# Calculated formation energy and lattice parameter a of crystals of space group P4_1

For 10 crystals of space group P4_1, the formation energy and lattice parameter a were calculated with PBE using VASP and are given below. The column of mean atomic mass is taken from the formulae and does not depend on the calculations.

```
crystal	formation energy (eV/atom)	a (Å)	mean atomic mass (u)
LaCrBC	-0.023	4.047	53
PrCrC2	-0.034	3.909	54
LaFeB2	-0.119	4.067	54
LaMnC2	-0.172	3.928	54
NdFeC2	-0.186	3.805	56
ErMnBC	-0.219	3.773	61
TmFeBC	-0.274	3.723	62
LaNiB2	-0.275	4.041	55
SmNiB2	-0.323	3.915	58
LaNiBC	-0.351	3.947	55
```

Crystals with a larger lattice parameter a tend to have a lower mean atomic mass. An exception is formed by LaNiB2 and PrCrC2: LaNiB2 has the larger lattice parameter a (4.041 Å against 3.909 Å), yet its mean atomic mass is higher (55 u against 54 u). Among the crystals listed, LaFeB2 has the largest lattice parameter a, at 4.067 Å, and TmFeBC the smallest, at 3.723 Å.